Computed minimum direct gaps of selected crystals that contain germanium

Below are the minimum direct gaps of 8 crystals that contain germanium. The values are results of optB88-vdW calculations carried out with VASP. All structures used here had previously been relaxed with PBEsol. The mean atomic mass is not a result of the calculations. It follows directly from the chemical formula.

```
crystal           minimum direct gap (eV)  mean atomic mass (u)
Cs2GeI3Cl3 (R3m)                      0.2                  91.7
Hf2GeN4 (P2_1/m)                      1.6                  69.4
SrGeS3 (R3m)                          0.5                  51.3
Si14GeSn (P-42m)                      0.4                  36.5
SiGe5N8 (I-4)                         2.4                  35.9
SiGe3O8 (C2)                          3.8                  31.2
SiGeO4 (I-4)                          4.6                  27.5
Si2GeN4 (P2_1/m)                      3.9                  26.4
```

For most crystals in the table, a larger minimum direct gap corresponds to a lower mean atomic mass. One exception is Hf2GeN4. Its minimum direct gap is larger than that of Si14GeSn (1.6 eV against 0.4 eV), but its mean atomic mass, 69.4 u, is higher than that of Si14GeSn, 36.5 u. SiGeO4 has the largest minimum direct gap (4.6 eV) and Cs2GeI3Cl3 the smallest (0.2 eV). For the 5 crystals that contain silicon, the mean minimum direct gap is 3.0 eV. The rest have a mean of 0.8 eV.